Elastic constant C44, Young's modulus, lattice parameter a and elastic constant C33 in a set of crystals of space group I4/mcm

The table lists 13 crystals of space group I4/mcm with their elastic constant C44, Young's modulus, lattice parameter a and elastic constant C33, calculated with MACE-MPA-0 in MACE.

\begin{tabular}{lrrrr}
\hline
crystal & C44 (GPa) & Young's modulus (GPa) & a (Å) & C33 (GPa) \\
\hline
CsInS2 & 7.14 & 28.20 & 8.5246 & 92 \\
RbInS2 & 8.49 & 29.77 & 8.1834 & 88 \\
KInS2 & 9.18 & 34.68 & 7.9363 & 91 \\
Ba3AlO5 & 8.90 & 46.58 & 7.3984 & 102 \\
Th2Cu & 27.59 & 58.71 & 7.3299 & 84 \\
La3In4I & 25.24 & 69.91 & 8.8135 & 107 \\
Th2Pd & 30.78 & 70.05 & 7.3250 & 112 \\
Sr3TiO5 & 36.05 & 94.40 & 7.0047 & 143 \\
Nb2Ni & 56.98 & 133.27 & 6.2233 & 266 \\
Th2InH4 & 54.80 & 141.42 & 7.7272 & 199 \\
Th2GaH4 & 52.91 & 141.76 & 7.5380 & 202 \\
Th2AlH4 & 59.40 & 149.01 & 7.5905 & 225 \\
CuIr2 & 107.22 & 149.20 & 6.0874 & 449 \\
\hline
\end{tabular}

The highest Young's modulus belongs to CuIr2, at 149.20 GPa. The lowest belongs to CsInS2, at 28.20 GPa. Comparing any two crystals, the one with the higher elastic constant C44 usually has the higher Young's modulus too. For Nb2Ni and Th2GaH4, the elastic constant C44 is 56.98 GPa and 52.91 GPa, and the Young's modulus is 133.27 GPa and 141.76 GPa. Here the crystal with the higher elastic constant C44 has the lower Young's modulus, against the tendency.